# Calculated gap between filled and empty levels and distance to the site's neighbours of point defects in crystals that contain oxygen

Using the unnamed code, the gap between filled and empty levels and distance to the site's neighbours were calculated at the r2SCAN+rVV10 level for 14 point defects in crystals that contain oxygen, and the values are summarised in the following table.

```
crystal    crystal structure                      defect  gap between filled and empty levels (eV)  mean distance to neighbours (Å)
GaCuSiO4                  Cc  Pb-doped, cell of 42 atoms                                     0.000                             2.36
BaZr2SnO6               Pmm2  Al-doped, cell of 40 atoms                                     0.000                             1.83
Ti3PbO7               P2_1/m  In-doped, cell of 44 atoms                                     0.000                             2.16
PbO2                    Pa-3  Sn-doped, cell of 48 atoms                                     0.000                             2.09
LiLa2FeO6                R-3  Hf-doped, cell of 40 atoms                                     0.072                             2.43
Y2O3                   P-3m1   P-doped, cell of 45 atoms                                     0.597                             2.72
Si2N2O                Cmc2_1  Co-doped, cell of 40 atoms                                     0.887                             1.83
ZrO2                P4_2/nmc  Rh-doped, cell of 48 atoms                                     0.957                             1.98
CuSiO3                  Pmma                      25% Sn                                     1.146                             1.93
MoO3                  P2_1/m   N-doped, cell of 32 atoms                                     1.463                             1.99
GeO2                  rutile                    12.5% Pb                                     1.757                             2.08
Sr3MoO6               P2_1/c  Se-doped, cell of 40 atoms                                     2.040                             2.62
CaSc2O4                 Cmcm  Cd-doped, cell of 42 atoms                                     3.365                             2.39
ZrHf3O8                P-4m2                    16.7% Si                                     4.873                             1.67
```

At 2.72 Å, the distance to the site's neighbours of P-doped Y2O3 is the largest in the set. The smallest value, 1.67 Å, belongs to ZrHf3O8 with 16.7% Si. We find no evident correlation between the distance to the site's neighbours and the gap between filled and empty levels across these crystals. Averaged over the 3 crystals that contain zirconium, the distance to the site's neighbours is 1.83 Å. For the other crystals the mean is 2.24 Å. With distances to the site's neighbours of 2.36 Å and 2.39 Å, Pb-doped GaCuSiO4 and Cd-doped CaSc2O4 are nearly matched, but the gap between filled and empty levels of Pb-doped GaCuSiO4 is 0.000 eV and that of Cd-doped CaSc2O4 is 3.365 eV.